Below are 7 point defects in crystals that contain germanium. Their density of states near the Fermi level and defect formation energy come from calculations with r2SCAN in the unnamed plane-wave code.

```
crystal      crystal structure                                                                        defect  DOS within 0.4 eV of the Fermi level (states/eV per atom)  defect formation energy (eV)
LaAl2Ge2                 P-3m1        La vacancy, −1.5% biaxial strain in the (0001) plane, cell of 44 atoms                                                        0.3                         2.678
Ti2SiGe                   C2/m  Si-on-Ge antisite, +2.4% biaxial strain in the (001) plane, cell of 36 atoms                                                        0.5                        −0.376
Ni2Pt2SiGe3                 Pm                    Pt vacancy (next to 4 Ge, 4 Ni and 2 Si), cell of 31 atoms                                                        0.3                         1.781
HfTiSi2Ge2                F222                                                  Si vacancy, cell of 35 atoms                                                        0.4                         1.925
Si2GeSnC2                 P3m1                             Ge-on-Si antisite (next to 4 C), cell of 24 atoms                                                        0.1                         0.650
PdPtSiGe                Pmc2_1                                                  Ge vacancy, cell of 31 atoms                                                        0.2                         0.665
TiWSiGe                   Pmm2                                            Ge-on-W antisite, cell of 32 atoms                                                        0.4                         1.159
```

We see no clear link between the defect formation energy and the density of states near the Fermi level here.